The values below were calculated, not measured. They cover density and volume per atom for 20 crystals of two elements and were obtained with SevenNet-0 in SevenNet. Mean atomic masses were taken from the formulas and were not a result of the calculations.

| crystal | density (g/cm³) | volume per atom (Å³) | mean atomic mass (u) |
|---|---|---|---|
| CaH2 (Pnma) | 1.95 | 11.9 | 14.0 |
| SiC (R3m) | 3.17 | 10.5 | 20.0 |
| TiO2 (Pbca) | 4.00 | 11.1 | 26.6 |
| GeO2 (Pna2_1) | 3.55 | 16.3 | 34.9 |
| MgCu2 (cubic Laves) | 5.80 | 14.4 | 50.5 |
| FeNi2 (Cmmm) | 8.65 | 11.1 | 57.7 |
| Mn3Ga (P6_3/mmc) | 8.14 | 12.0 | 58.6 |
| NiCu2 (I4/mmm) | 9.00 | 11.4 | 61.9 |
| BaSi2 (P4_332) | 4.15 | 25.8 | 64.5 |
| Mo2C (Fd-3m) | 8.86 | 12.7 | 68.0 |
| SiSn (Cm) | 4.48 | 27.2 | 73.4 |
| Cu2Rh (I4/mmm) | 9.85 | 12.9 | 76.7 |
| FeSb (NiAs type) | 8.44 | 17.5 | 88.8 |
| Cr5W2 (C2/m) | 11.40 | 13.1 | 89.7 |
| Rb2Te (antifluorite) | 3.10 | 53.3 | 99.5 |
| YRh5 (P6/mmm) | 9.69 | 17.2 | 100.6 |
| PbS (wurtzite) | 5.92 | 33.5 | 119.6 |
| IrMo (P-3m1) | 15.69 | 15.3 | 144.1 |
| AgPt (R-3m) | 15.21 | 16.5 | 151.5 |
| CaPt5 (P6/mmm) | 15.10 | 18.6 | 169.2 |

- A tendency showed between mean atomic mass and density: the two mostly rose together.
- The comparison of Rb2Te with FeNi2 ran the other way. With 99.5 u against 57.7 u, Rb2Te had the higher mean atomic mass, yet its density of 3.10 g/cm³ was lower than the 8.65 g/cm³ of FeNi2.
- The lower density of Rb2Te compared with FeNi2, despite its heavier atoms, came from the volume per atom: 53.3 Å³ for Rb2Te against 11.1 Å³ for FeNi2. Density is mean atomic mass over volume per atom, so the extra volume outweighed the heavier atoms.
- Another exception was found for PbS and NiCu2. The mean atomic mass of PbS was higher (119.6 u against 61.9 u for NiCu2), but its density of 5.92 g/cm³ was lower than the 9.00 g/cm³ of NiCu2.
- Although the atoms of PbS were heavier on average than those of NiCu2, PbS was the less dense of the two, because its atoms took up more room (33.5 Å³ per atom against 11.4 Å³). Since density is the mean atomic mass divided by the volume per atom, this accounts for the difference.